Table of densities of states near the Fermi level for crystals with the rock-salt structure

Here are calculated densities of states near the Fermi level for 7 crystals with the rock-salt structure. The calculations were done with PBE in FLEUR MaX-R8.1. All structures come from an earlier relaxation with LDA. I took the mean atomic mass straight from the formula, not from the calculations.

| crystal | mean atomic mass (u) | DOS within 0.2 eV of the Fermi level (states/eV per atom) |
|---|---|---|
| TbAs | 116.93 | 4.68 |
| ScSb | 83.36 | 0.18 |
| ZrC | 51.62 | 0.15 |
| TiC | 29.94 | 0.15 |
| HfC | 95.25 | 0.14 |
| ScP | 37.97 | 0.13 |
| ScN | 29.48 | 0.03 |

I see a general tendency for a higher density of states near the Fermi level to go with a higher mean atomic mass. ZrC does not fit the trend. Compared with HfC, its density of states near the Fermi level is higher (0.15 states/eV per atom against 0.14 states/eV per atom), while its mean atomic mass is lower (51.62 u against 95.25 u).